Formation energy, density and mean nearest-neighbour distance of crystals that contain iridium

Below are the formation energy, density and mean nearest-neighbour distance of 9 crystals that contain iridium. The values are results of LDA calculations carried out with SIESTA.

| crystal | structure | formation energy (eV/atom) | density (g/cm³) | mean nearest-neighbour distance (Å) |
|---|---|---|---|---|
| Ni2Ir5Si2Ge2 | P3m1 | -0.26 | 14.210 | 2.47 |
| TiIr7 | Fm-3m | -0.39 | 20.898 | 2.69 |
| Ir4SiGe3 | Pm | -0.39 | 14.109 | 2.45 |
| Ni2Ir2SiGe3 | Pm | -0.40 | 11.109 | 2.37 |
| NiPdIr2Si2Ge2 | Pm | -0.46 | 10.988 | 2.38 |
| SrGa2Ir3 | P6/mmm | -0.47 | 12.928 | 2.63 |
| TiIrSi2 | Pmc2_1 | -0.62 | 8.998 | 2.38 |
| Al4NiAgIr2 | Cmmm | -0.65 | 10.289 | 2.55 |
| Zr3Al3PdIr2 | P-62m | -0.92 | 9.313 | 2.64 |

For most crystals in the table, a higher density corresponds to a higher formation energy. One exception is TiIr7. Its density is higher than that of Ni2Ir5Si2Ge2 (20.898 g/cm³ against 14.210 g/cm³), but its formation energy, -0.39 eV/atom, is lower than that of Ni2Ir5Si2Ge2, -0.26 eV/atom. Of all crystals in the table, Ni2Ir5Si2Ge2 has the highest formation energy, at -0.26 eV/atom. Zr3Al3PdIr2 has the lowest, at -0.92 eV/atom. The 4 crystals that contain germanium have a mean formation energy of -0.38 eV/atom. For the others, the mean is -0.61 eV/atom.